Below are the net spin moment per atom, density of states near the Fermi level and work function of 9 films with (111) faces. All values come from r2SCAN calculations run in the unnamed code. The crystal structures were relaxed with PBEsol before these calculations.

| crystal | crystal structure | film | net moment per atom (μB) | DOS within 0.2 eV of the Fermi level (states/eV per atom) | work function (eV) |
|---|---|---|---|---|---|
| MnPt3(111) | Cu3Au type | 20.1 Å | 1.157 | 0.709 | 5.173 |
| Fe6AuPt(111) | – | 8 Å, Au at the surface | 2.246 | 1.048 | 5.051 |
| Ni6CuAg(111) | – | 8 Å, Ag at the surface | 0.474 | 0.996 | 4.954 |
| Rb2OsBr6(111) | Fm-3m | 17.9 Å | 0.222 | 0.514 | 5.087 |
| Fe6PdPt(111) | – | 8 Å, Pd at the surface | 2.305 | 1.079 | 4.888 |
| Fe2Ni3Pt3(111) | – | 8 Å, Pt at the surface | 1.152 | 0.547 | 5.285 |
| Fe2Co3Ni3(111) | – | 8 Å, Co at the surface | 1.671 | 0.657 | 5.093 |
| CoNi6Cu(111) | – | 8 Å, Co at the surface | 0.768 | 0.918 | 4.978 |
| Fe3Pt(111) | Cu3Au type | 10.6 Å | 2.294 | 0.996 | 5.004 |

Fe6PdPt(111) shows the largest net spin moment per atom in the table (2.305 μB). The smallest net spin moment per atom belongs to Rb2OsBr6(111) (0.222 μB). In general, a larger net spin moment per atom goes with a higher density of states near the Fermi level in this table.

Compare Fe2Co3Ni3(111) and Ni6CuAg(111): the net spin moment per atom is 1.671 μB for Fe2Co3Ni3(111) and 0.474 μB for Ni6CuAg(111), so Fe2Co3Ni3(111) has the larger net spin moment per atom. Its density of states near the Fermi level is nevertheless lower, at 0.657 states/eV per atom against 0.996 states/eV per atom. Of the crystals listed, 5 contain iron. Their mean net spin moment per atom is 1.934 μB, while the others average 0.655 μB.